The entries in the table are the mean nearest-neighbour distance and minimum direct gap of 12 crystals that contain hafnium, computed with PBE in Quantum ESPRESSO.

| crystal | structure | mean nearest-neighbour distance (Å) | minimum direct gap (eV) |
|---|---|---|---|
| BaHfNCl | R3m | 2.53 | 0.2 |
| BaHf2PbO6 | P4/mmm | 2.26 | 3.5 |
| BaSr2Hf3O9 | Cmmm | 2.24 | 4.0 |
| Sr2ZrHfO6 | P4/mcc | 2.20 | 3.9 |
| Hf3SnO8 | Cmmm | 2.20 | 2.1 |
| KScHf2O6 | P4/mmm | 2.18 | 2.1 |
| Sr2ZrHfO6 | Pmna | 2.18 | 3.7 |
| BaSrHfTiO6 | Pmmm | 2.18 | 2.4 |
| MgHfO3 | R-3 | 2.05 | 5.1 |
| HfSnO4 | I4_1/a | 2.03 | 2.9 |
| SrHfAl2O6 | P4/mmm | 1.99 | 2.8 |
| Sr2HfSi2O8 | P4bm | 1.82 | 3.9 |

The mean nearest-neighbour distance ranges from 1.82 Å for Sr2HfSi2O8 to 2.53 Å for BaHfNCl. The minimum direct gap does not follow the mean nearest-neighbour distance in any recognisable way here. MgHfO3 and HfSnO4 have nearly the same mean nearest-neighbour distance (2.05 Å and 2.03 Å), but clearly different values of minimum direct gap, 5.1 eV and 2.9 eV.

Not all of these crystals are necessarily possible to make, and calculations like these do not settle the matter. Some of them exist only on paper.